Listed below are 11 crystals that contain antimony with their volume per atom and density, as obtained from r2SCAN+SOC calculations in the unnamed code. No calculation is required for the mean atomic mass, which is fixed by the formula. Calculations of this kind do not show whether all of these crystals can be made. Some of them exist only on paper.

| crystal | volume per atom (Å³) | mean atomic mass (u) | density (g/cm³) |
|---|---|---|---|
| InSb (rock salt) | 28.27 | 118.3 | 6.948 |
| AlGa3Sb3P (Pmm2) | 26.59 | 79.1 | 4.936 |
| InAu2SnSb (P3m1) | 24.29 | 149.8 | 10.246 |
| LaOs4Sb12 (Im-3) | 24.22 | 138.9 | 9.522 |
| Ga3SbAsP (P3m1) | 23.85 | 72.8 | 5.068 |
| YPtSb (half-Heusler) | 23.73 | 135.2 | 9.463 |
| Cu3SbS4 (I-42m) | 19.35 | 55.1 | 4.726 |
| VRuSb (half-Heusler) | 18.07 | 91.3 | 8.388 |
| Ga3SbN4 (P3m1) | 12.91 | 48.4 | 6.221 |
| Ti3SbO2 (P-3m1) | 12.85 | 49.6 | 6.403 |
| Li7SbO6 (R3) | 9.17 | 19.0 | 3.445 |

At the upper end of the range of volume per atom lies InSb with 28.27 Å³. At the lower end lies Li7SbO6 with 9.17 Å³. Crystals with a higher mean atomic mass tend to have a larger volume per atom as well. An exception to this tendency is YPtSb: its mean atomic mass is higher than that of AlGa3Sb3P (135.2 u against 79.1 u), yet its volume per atom is smaller (23.73 Å³ against 26.59 Å³).